Calculated ionisation energy, surface energy and minimum direct gap of 7 films with (10-11) faces are collected in the table. All values were obtained with PBEsol in VASP.

| crystal | crystal structure | film | ionisation energy (eV) | surface energy (J/m²) | minimum direct gap (eV) |
|---|---|---|---|---|---|
| La2SO2(10-11) | P-3m1 | 9.3 Å | 4.875 | 0.60 | 2.96 |
| Ga2O3(10-11) | R-3c | 8.3 Å | 7.388 | 1.44 | 1.97 |
| TiO2(10-11) | P3_221 | 3.9 Å | 7.474 | 0.54 | 2.67 |
| CaCd2Sb2(10-11) | P-3m1 | 14.2 Å | 4.386 | 0.59 | 0.59 |
| CaZn2P2(10-11) | P-3m1 | 9.2 Å | 4.825 | 1.04 | 0.94 |
| CdTiO3(10-11) | R-3 | 13.0 Å | 6.251 | 1.09 | 2.89 |
| Lu2O3(10-11) | P-3m1 | 8.1 Å | 5.530 | 1.04 | 3.36 |

The ionisation energy and the surface energy show no clear relation in this set. Ga2O3(10-11) and TiO2(10-11) have nearly the same ionisation energy (7.388 eV and 7.474 eV) but clearly different values of the surface energy (1.44 J/m² and 0.54 J/m²).